This table contains density and formation energy of 6 crystals of space group Cmmm. The values come from PBEsol calculations run in GPAW.

```
crystal	density (g/cm³)	formation energy (eV/atom)
SrPd4Pt	10.8	-0.38
RhWS2O2	7.5	-0.87
YCoIr4	15.8	-0.23
Cu3Rh	10.1	0.04
AlFe2B2	5.9	-0.44
NbNF	5.6	-1.53
```

A higher formation energy mostly goes with a higher density in this table. Compared with SrPd4Pt, Cu3Rh has a higher formation energy (0.04 eV/atom against -0.38 eV/atom) but a lower density (10.1 g/cm³ against 10.8 g/cm³), contrary to the tendency. Of all entries, YCoIr4 shows the highest density (15.8 g/cm³) and NbNF the lowest (5.6 g/cm³).